Mean nearest-neighbour distance, density and band gap for crystals that contain oxygen

Listed: 16 crystals that contain oxygen, with their mean nearest-neighbour distance, density and band gap from vdW-DF-cx calculations in SIESTA. The column of mean atomic mass is derived from the formula alone.

```
crystal,mean nearest-neighbour distance (Å),mean atomic mass (u),density (g/cm³),band gap (eV)
LaAuO3 (cubic perovskite),2.24,76.78,9.011,0.000
TiPbSO2 (P4/mmm),2.23,63.83,6.954,0.208
BaSn3O4 (Cm),2.22,69.68,6.449,0.770
SnO (Pbcm),2.19,67.35,6.291,1.563
Ca2TaTlO6 (P4/mmm),2.16,56.15,6.569,0.000
RuPbO4 (Cmmm),2.01,62.04,7.973,0.000
Ti2NbWO8 (Immm),1.98,41.71,6.315,0.000
Rb2KCr2AgO8 (P-3m1),1.96,39.28,3.916,2.451
TiGeO4 (Cmmm),1.93,30.75,5.032,1.102
NbAlO4 (P2_12_12),1.93,30.65,4.966,2.133
WMoO6 (P4/mmm),1.91,46.97,5.615,0.000
Li2TiWO6 (R3),1.89,34.16,5.595,2.824
NbAuSe2O7 (Cmcm),1.88,50.89,6.140,0.553
TiSiO4 (Cmmm),1.84,23.32,4.198,1.057
KCaCO3F (P-6m2),1.78,22.60,2.633,4.637
CdAgHCO3 (P-6m2),1.63,40.19,5.562,1.630
```

LaAuO3 has the largest mean nearest-neighbour distance in the table, 2.24 Å, and CdAgHCO3 the smallest, 1.63 Å. Mean nearest-neighbour distance and mean atomic mass mostly rise together: a larger mean nearest-neighbour distance usually means a higher mean atomic mass. An exception: the mean nearest-neighbour distance of Rb2KCr2AgO8 is larger than that of NbAuSe2O7 (1.96 Å against 1.88 Å), but its mean atomic mass is lower (39.28 u against 50.89 u). A further counterexample is NbAlO4 compared with CdAgHCO3. Its mean nearest-neighbour distance is larger (1.93 Å against 1.63 Å), and its mean atomic mass is nevertheless lower (30.65 u against 40.19 u). Some of these crystals exist only on paper, and calculations of this kind do not show which of them can be made.